## Crystals of space group P6_3/mmc that contain zinc compared by density and volume per atom

The table lists density and volume per atom for 13 crystals of space group P6_3/mmc that contain zinc. All values were calculated with PBE in VASP 6.6.1.

| crystal | density (g/cm³) | volume per atom (Å³) |
|---|---|---|
| LaZnNi2 | 8.022 | 16.647 |
| Zn3Cu | 7.790 | 13.838 |
| ZnSiPb | 7.488 | 22.224 |
| ZrZn3 | 7.230 | 16.499 |
| TiZn2 | 6.513 | 15.180 |
| Zn2GaInO5 | 5.944 | 12.269 |
| LiZn3 | 5.825 | 14.472 |
| Zn2Ga2O5 | 5.657 | 11.422 |
| ScZn4InO7 | 5.297 | 12.859 |
| NaZnSn | 4.910 | 23.342 |
| LiZn2 | 4.759 | 16.016 |
| CaZn2 | 4.661 | 20.286 |
| MgZn | 4.086 | 18.224 |

In this table, density and volume per atom show no clear relation. Here is the rule. Mean atomic mass over volume per atom gives the density. In u and Å³, the result times 1.6605 is in g/cm³. Of all the crystals here, NaZnSn has the largest volume per atom. Its value is 23.342 Å³. The smallest volume per atom is that of Zn2Ga2O5, 11.422 Å³.